Table of densities for crystals that contain titanium

In this exercise we look at 17 crystals that contain titanium. Their densities were calculated with PBE, using VASP, and are listed in the table. The mean atomic mass follows from the chemical formula alone and did not need any calculation.

| crystal | structure | density (g/cm³) | mean atomic mass (u) |
|---|---|---|---|
| TiAlCN | R3m | 4.4 | 25.22 |
| Sc4Ti3O12 | R-3 | 4.1 | 27.13 |
| Ti3AlN4 | Pm-3m | 5.0 | 28.33 |
| SrCaTi2O6 | Fm-3m | 4.4 | 31.94 |
| Ti3V3Al2C4 | P-3m1 | 4.7 | 33.20 |
| BaTiAl2O6 | P4/mmm | 5.3 | 33.52 |
| Ti2SnO6 | C2 | 2.9 | 34.49 |
| Zr2Ti3N5 | R-3m | 6.2 | 39.61 |
| HfTiO4 | P2_1 | 7.4 | 48.39 |
| Zr2TiSnS8 | C2/c | 3.6 | 50.46 |
| Ti3Ta2Nb2N7 | R3m | 9.1 | 56.38 |
| TiIrO3 | R3c | 8.7 | 57.62 |
| TiAlInCu | P4mm | 6.4 | 63.30 |
| TiTaAl2 | Pmmm | 7.1 | 70.70 |
| Hf2TiN3 | P-3m1 | 11.2 | 74.48 |
| TiAlCoIr | Pmmm | 10.0 | 81.50 |
| HfTiW2Si4 | Pmm2 | 9.3 | 88.30 |

On the whole, the density is higher where the mean atomic mass is higher. Compare Zr2TiSnS8 with Ti3AlN4. The mean atomic mass of Zr2TiSnS8 is higher (50.46 u against 28.33 u), while its density is lower (3.6 g/cm³ against 5.0 g/cm³).

Although the atoms of Zr2TiSnS8 are heavier, Zr2TiSnS8 is less dense than Ti3AlN4 because they take up more room, 23.267 Å³ per atom against 9.400 Å³. Density is mean atomic mass divided by volume per atom, so the extra volume outweighs the extra mass. Of all the crystals listed, Hf2TiN3 has the highest density (11.2 g/cm³) and Ti2SnO6 the lowest (2.9 g/cm³).

With PBE, volumes usually come out slightly larger than measured, which makes the densities slightly too low.